The following values of the band gaps refer to 17 crystals with the wurtzite structure and were obtained from WC calculations performed with Elk. The crystal structures had been relaxed with PBE before these calculations were performed. Unlike the other columns, the mean atomic mass is obtained from the formula alone and not from the calculations.

```
crystal  band gap (eV)  mean atomic mass (u)
SiC               2.19                    20
AlN               3.95                    20
BeS               3.56                    21
BP                0.95                    21
LiCl              5.79                    21
GeC               2.23                    42
BeSe              3.19                    44
SiGe              0.31                    50
SnC               0.74                    65
BeTe              2.16                    68
GaAs              0.00                    72
AlSb              0.88                    74
InAs              0.00                    95
GeSn              0.00                    96
GaSb              0.00                    96
TaN               0.00                    97
InSb              0.00                   118
```

- Averaged over the 3 crystals that contain beryllium, the band gap is 2.97 eV. For the others it is 1.22 eV.
- Taken as a whole, the data suggest that a higher mean atomic mass is usually accompanied by a smaller band gap.
- An exception is BeSe compared with BP: its mean atomic mass is higher, 44 u against 21 u, yet its band gap, 3.19 eV, is larger than the 0.95 eV of BP.